## Calculated volume per atom, lattice parameter c and formation energy of crystals of space group I-42m

The following table contains calculated values of volume per atom, lattice parameter c and formation energy for 7 crystals of space group I-42m. The calculations were carried out in GPAW 26.7.0 with WC.

| crystal | volume per atom (Å³) | c (Å) | formation energy (eV/atom) |
|---|---|---|---|
| Li2AgPSe4 | 22.8 | 10.890 | -0.5111 |
| CdCu2SiSe4 | 22.0 | 10.871 | -0.3644 |
| CdCu2GeSe4 | 22.8 | 11.048 | -0.3197 |
| Ga2CdSiAs4 | 23.4 | 11.214 | -0.1965 |
| In2CdSiAs4 | 25.9 | 11.577 | -0.1442 |
| Cu2AgPSe4 | 21.4 | 10.451 | -0.1194 |
| AgAu2PSe4 | 24.3 | 11.212 | 0.0467 |

- A larger lattice parameter c mostly goes with a larger volume per atom in this table, but not in every case.
- Not all crystals follow the trend, as Ga2CdSiAs4 and AgAu2PSe4 show. The lattice parameter c is larger for Ga2CdSiAs4 (11.214 Å versus 11.212 Å), but the volume per atom of Ga2CdSiAs4, 23.4 Å³, is smaller than that of AgAu2PSe4, 24.3 Å³.
- The volume per atom ranges from 21.4 Å³ for Cu2AgPSe4 to 25.9 Å³ for In2CdSiAs4.